## Films that contain silicon and their computed ionisation energy, electron affinity and band gap

The table below covers 14 films that contain silicon. For each one it gives the ionisation energy, electron affinity and band gap as I computed them with r2SCAN in the unnamed plane-wave code.

| crystal | crystal structure | film | ionisation energy (eV) | electron affinity (eV) | band gap (eV) |
|---|---|---|---|---|---|
| Sr3SiO(100) | Pnma | 7.1 Å | 2.00 | 1.67 | 0.331 |
| Mg4SiGe(101) | P4/mmm | 14.5 Å | 3.33 | 2.71 | 0.625 |
| TiSiC2(11-20) | P3m1 | 8.0 Å | 4.21 | 3.33 | 0.885 |
| Si2GeSn(11-20) | R3m | 10.3 Å, H-capped | 4.63 | 3.37 | 1.259 |
| Si2Ge3Sn(11-20) | P3m1 | 8.0 Å, H-capped | 4.67 | 3.25 | 1.415 |
| SiGe2Sn(100) | Pmn2_1 | 6.2 Å, H-capped | 4.82 | 3.18 | 1.636 |
| Si3Sn(100) | C2/m | 9.9 Å, H-capped | 4.82 | 3.63 | 1.193 |
| Si2Sn(101) | I4_1/amd | 4.0 Å, H-capped | 4.85 | 3.43 | 1.420 |
| Si3Ge2(001) | C2/m | 5.4 Å, H-capped | 5.44 | 3.01 | 2.425 |
| ThSiO4(110) | I4_1/amd | 5.0 Å | 7.07 | 2.71 | 4.367 |
| SiO2(001) | rutile | 8.1 Å | 7.08 | 3.66 | 3.426 |
| SnSiO4(100) | P-42_1m | 9.1 Å | 7.72 | 4.97 | 2.750 |
| ZrSiO4(001) | I4_1/a | 13.1 Å | 7.73 | 3.17 | 4.561 |
| SiGeO4(100) | Cmmm | 6.1 Å | 8.58 | 4.46 | 4.125 |

I get the largest band gap for ZrSiO4(001), 4.561 eV, and the smallest band gap for Sr3SiO(100), 0.331 eV. As a rough trend, the entries with a larger band gap also have a higher ionisation energy. It doesn't hold for every pair. For ThSiO4(110) I get a band gap of 4.367 eV and an ionisation energy of 7.07 eV, for SnSiO4(100) a band gap of 2.750 eV and an ionisation energy of 7.72 eV, so ThSiO4(110) has the larger band gap but its ionisation energy is lower. The 6 crystals that contain oxygen have a mean band gap of 3.260 eV, the others one of 1.357 eV.